**Results for crystals that contain copper: volume per atom and density**

We consider 17 crystals that contain copper. Their volume per atom and density were computed in MACE at the MACE-MPA-0+D3(BJ) level and are listed below. The mean atomic mass in the table was not computed. It is fixed by the chemical formula.

| crystal | structure | volume per atom (Å³) | density (g/cm³) | mean atomic mass (u) |
|---|---|---|---|---|
| Cu4P2O9 | P-1 | 11.551 | 4.410 | 30.7 |
| NaCuO | I4/mmm | 14.920 | 3.804 | 34.2 |
| ScGaCu2O4 | P-3m1 | 12.093 | 5.248 | 38.2 |
| CaCu2O2 | I4_1/amd | 12.969 | 5.100 | 39.8 |
| NbCuO3 | R3c | 11.395 | 5.959 | 40.9 |
| AlIn3Cu4O8 | C2/m | 13.018 | 6.008 | 47.1 |
| Cu2O | Pn-3m | 12.766 | 6.204 | 47.7 |
| Cu2GeS3 | Cc | 17.836 | 4.591 | 49.3 |
| BaSrCu4O4 | I-4m2 | 15.455 | 5.836 | 54.3 |
| CdCu2GeS4 | Pmn2_1 | 19.534 | 4.679 | 55.0 |
| Sr2CuBrO2 | R-3m | 21.979 | 4.416 | 58.4 |
| CuSbS2 | Pnma | 20.177 | 5.132 | 62.4 |
| Cu2Se | Pn-3m | 22.783 | 5.006 | 68.7 |
| CuBiSCl2 | Cmcm | 21.450 | 5.814 | 75.1 |
| LaCuTeO | P4/nmm | 19.608 | 7.327 | 86.5 |
| CaCu2GeTe4 | I-4 | 30.048 | 5.182 | 93.8 |
| CuI | P3m1 | 25.303 | 6.249 | 95.2 |

Of all entries, CaCu2GeTe4 has the largest volume per atom (30.048 Å³). At the other end stands NbCuO3, with 11.395 Å³. The volume per atom and the mean atomic mass tend to rise together. Where the volume per atom is larger, the mean atomic mass is mostly higher too. Compare NaCuO and NbCuO3. The volume per atom of NaCuO is larger, at 14.920 Å³ against 11.395 Å³. Yet its mean atomic mass is lower: 34.2 u against 40.9 u.